## Band gap, ionisation energy and electron affinity for single layers

The band gap, ionisation energy and electron affinity below were calculated for 10 single layers with LDA, using SIESTA 5.4.2. All crystal structures had first been relaxed with PBE.

```
crystal,band gap (eV),ionisation energy (eV),electron affinity (eV)
MoSeS,1.512,5.899,4.387
WMo2S6,1.600,6.105,4.505
Bi2Sb2Te5Se,0.616,5.426,4.810
GaInS2,1.803,6.439,4.636
ZnPb2O3,2.087,4.247,2.160
ZnGe2O3,2.052,4.852,2.800
WSeS,1.633,5.716,4.083
WMoS4,1.674,6.125,4.451
Ga6Te2Se3S,1.545,5.696,4.152
ZnSn2O3,2.024,4.866,2.842
```

The electron affinity is largest for Bi2Sb2Te5Se, at 4.810 eV, and smallest for ZnPb2O3, at 2.160 eV. By and large, the crystals with the higher ionisation energy are also those with the larger electron affinity. MoSeS and Bi2Sb2Te5Se break the pattern. The ionisation energy of MoSeS is higher (5.899 eV against 5.426 eV), but its electron affinity is smaller (4.387 eV against 4.810 eV).